## Films that contain iron and their computed surface energy, maximum atomic spin moment and density of states near the Fermi level

Here we have 12 films that contain iron. Their surface energy, maximum atomic spin moment and density of states near the Fermi level were computed with PBE, using VASP 6.6.1.

```
crystal        crystal structure    film  surface energy (J/m²)  max. spin moment of an atom (μB)  DOS within 0.2 eV of the Fermi level (states/eV per atom)
FeW2B2(100)                 Immm   7.9 Å                  3.738                             2.109                                                       0.57
FeB(001)                    Cmcm   5.9 Å                  3.040                             1.778                                                       0.78
YFe2B2(100)               I4/mmm   5.4 Å                  2.587                             1.735                                                       0.63
MnFe2(001)                  Fmmm  18.1 Å                  2.502                             2.310                                                       1.21
FeRu(110)              CsCl type  10.5 Å                  2.350                             2.868                                                       1.45
Fe3Co(010)                  Cmmm   6.0 Å                  2.346                             2.739                                                       0.93
FeCo(010)                 P2_1/m   8.0 Å                  2.302                             2.800                                                       0.98
Fe5Ni(100)                  Cmmm   6.0 Å                  2.242                             2.798                                                       1.06
AlFe3(110)                 Fm-3m   6.1 Å                  2.146                             2.440                                                       1.00
Fe4Ni3(110)                 C2/m   7.9 Å                  2.139                             2.740                                                       1.06
TaFeN2(11-20)              P-6m2   4.4 Å                  1.849                             3.148                                                       0.61
Fe2CoAg(110)                Pmmm   8.6 Å                  1.537                             2.799                                                       1.04
```

At one end of the maximum atomic spin moment range we find TaFeN2(11-20) with 3.148 μB, and at the other end YFe2B2(100) with 1.735 μB. As a rule, crystals with a higher surface energy here have a smaller maximum atomic spin moment, though not every pair follows it. The tendency does not hold for FeRu(110) compared with AlFe3(110). Although the surface energy of FeRu(110) is higher, at 2.350 J/m² against 2.146 J/m², its maximum atomic spin moment of 2.868 μB is larger than the 2.440 μB of AlFe3(110). The 3 crystals that contain boron have a mean maximum atomic spin moment of 1.874 μB, and the others one of 2.738 μB.